# Formation energy and net spin moment per atom for crystals of three elements

For 12 crystals of three elements I ran PBE+U calculations in VASP 6.6.1. The table shows the resulting formation energy and net spin moment per atom. The mean atomic mass isn't a calculated result. It follows directly from the formula.

```
crystal    structure  formation energy (eV/atom)  net moment per atom (μB)  mean atomic mass (u)
KFe3F10         Pma2                      −2.703                     0.000                  28.3
Sr2Fe3O5        P2/m                      −2.121                     0.000                  42.3
VAsO5         P2_1/c                      −1.944                     0.000                  29.4
Fe2AgF6       P4_2nm                      −2.304                     0.111                  37.1
K3MnF7        P4/mbm                      −2.909                     0.273                  27.7
GdAl3Ni2      P6/mmm                      −0.633                     0.402                  59.3
Cr11AgO17        R3m                      −2.050                     1.138                  32.8
GdB2C2        P4/mbm                      −0.414                     1.444                  40.6
Gd5Zn2Ru3      I2_13                      −0.303                     3.590                 122.0
Gd3NiIr         C2/m                      −0.517                     4.442                 144.5
Gd5Ga2As        Amm2                      −0.660                     4.755                 125.1
Gd8Mg3Co      P6_3mc                      −0.023                     5.033                 115.8
```

I get a mean net spin moment per atom of 3.278 μB for the 6 crystals that contain gadolinium and 0.254 μB for all others. Crystals with a larger net spin moment per atom mostly have a higher formation energy as well, though not in every case. One case that doesn't fit is K3MnF7 compared with Sr2Fe3O5. The net spin moment per atom of K3MnF7 is 0.273 μB and that of Sr2Fe3O5 is 0.000 μB, but the formation energy of K3MnF7 (−2.909 eV/atom) is lower than the −2.121 eV/atom of Sr2Fe3O5.